Table of static permittivity and bulk modulus for crystals that contain yttrium

The table lists 12 crystals that contain yttrium together with their static permittivity and bulk modulus, calculated with LDA in VASP.

```
crystal,structure,static relative permittivity,bulk modulus (GPa)
CsYTe2,R-3m,13,33
RbYTe2,R-3m,13,34
La2YAlO6,R-3,28,169
LuYO3,P3m1,18,173
YSc2InO6,R3,17,178
YTaO4,I-4m2,87,181
YAlO3,R-3,15,190
YScInN3,Imm2,50,194
YScInN3,P3m1,44,198
YScGaN3,P3m1,48,209
YAl3O6,R3,13,210
YTaSi2O8,I-4m2,12,232
```

Of all crystals listed, YTaO4 has the highest static permittivity (87) and YTaSi2O8 the lowest (12). The static permittivity gives no reliable indication of the bulk modulus in this set. The 3 crystals that contain nitrogen have a mean static permittivity of 47. For the remaining crystals the mean is 24. Whether each of these crystals can be synthesized is not decided by such calculations, and some are known only as computed structures.